Calculated density of states near the Fermi level and surface energy of films with (001) faces that contain gold

The table below lists the density of states near the Fermi level and surface energy of 10 films with (001) faces that contain gold, all calculated with PBE in GPAW.

```
crystal	crystal structure	film	DOS within 0.2 eV of the Fermi level (states/eV per atom)	surface energy (J/m²)
Au(001)	bcc	11.6 Å	0.3	1.012
CuAuSn(001)	I4/mmm	13.0 Å	0.3	0.606
GaAu(001)	Pnma	9.7 Å	0.4	0.774
AuSb2(001)	Pa-3	13.6 Å	0.4	0.330
InAuSn(001)	C2/m	17.4 Å	0.4	0.297
Au2Pd(001)	I4/mmm	17.8 Å	0.4	0.915
AuSn4(001)	Ccce	13.1 Å	0.5	0.449
ScAu2(001)	I4/mmm	13.2 Å	0.7	1.389
Fe2CuAuBi2(001)	P-4m2	15.2 Å	1.0	0.449
Hf2Au(001)	I4/mmm	17.6 Å	1.1	2.740
```

There is no obvious pattern linking the surface energy to the density of states near the Fermi level in this set.